Table of minimum direct gap and lattice parameter a for crystals of space group R-3

Here we report calculated minimum direct gap and lattice parameter a for 14 crystals of space group R-3. All values come from LAK calculations run in VASP.

```
crystal    minimum direct gap (eV)   a (Å)
Li8HfO6                       6.54  5.4680
Na2MgC2O6                     5.51  4.9119
La2TeO6                       5.07  5.9078
BaSnB2O6                      4.87  5.0674
La2MgSiO6                     4.74  5.4322
KSbO3                         3.87  5.4137
Na2WSnO6                      3.60  5.4820
CdTiO3                        3.60  5.3074
Sr2TaBiO6                     3.06  6.0623
Ag2WSnO6                      2.54  5.5707
Na2PtO6                       1.91  5.9603
AgSbO3                        0.88  5.3709
Na2PdO6                       0.88  5.9456
Cu2WSnO6                      0.78  5.2660
```

The minimum direct gap and the lattice parameter a vary largely independently of each other across the table. The lattice parameter a is largest for Sr2TaBiO6 (6.0623 Å) and smallest for Na2MgC2O6 (4.9119 Å).